**Calculated density and volume per atom for crystals of two elements**

The table lists the density and volume per atom of 18 crystals of two elements, calculated with PBEsol+D4 in VASP. The mean atomic mass needs no calculation, since it follows from each formula.

\begin{tabular}{lrrr}
\hline
crystal & density (g/cm³) & mean atomic mass (u) & volume per atom (Å³) \\
\hline
MgH2 (fluorite) & 1.7 & 8.77 & 8.6 \\
MgB2 (cubic Laves) & 2.9 & 15.31 & 8.6 \\
BP (zinc blende) & 3.1 & 20.89 & 11.4 \\
CoO (zinc blende) & 6.1 & 37.47 & 10.2 \\
Ti3Al (P-6m2) & 4.3 & 42.65 & 16.4 \\
AlNi (Cmmm) & 6.2 & 42.84 & 11.5 \\
BAs (P4/mmm) & 5.7 & 42.87 & 12.4 \\
MnS (rock salt) & 5.0 & 43.50 & 14.5 \\
ZrB (P4/mmm) & 5.2 & 51.02 & 16.4 \\
MoS2 (R3m) & 5.3 & 53.36 & 16.7 \\
ScGa3 (Cu3Au type) & 6.6 & 63.53 & 16.1 \\
ScNb (WC type) & 5.8 & 68.93 & 19.6 \\
HfO2 (Pca2\_1) & 10.8 & 70.16 & 10.8 \\
CdS (P3m1) & 4.4 & 72.23 & 27.3 \\
CdS (zinc blende) & 4.9 & 72.23 & 24.4 \\
CuI (zinc blende) & 6.2 & 95.22 & 25.6 \\
NbTe (WC type) & 8.9 & 110.25 & 20.6 \\
AuW (zinc blende) & 13.5 & 190.41 & 23.4 \\
\hline
\end{tabular}

- At 13.5 g/cm³, the density of AuW is the highest in the table. At 1.7 g/cm³, that of MgH2 is the lowest.
- For most crystals, the higher the density, the higher the mean atomic mass.
- AlNi and CdS (P3m1) go against this. AlNi has the higher density (6.2 g/cm³ against 4.4 g/cm³), yet its mean atomic mass, 42.84 u, is lower than that of CdS (P3m1), 72.23 u.
- Density is mean atomic mass over volume per atom. For CdS (P3m1), the volume per atom is 27.3 Å³, against 11.5 Å³ for AlNi. This is why CdS (P3m1) is the less dense of the two, even though its atoms are heavier.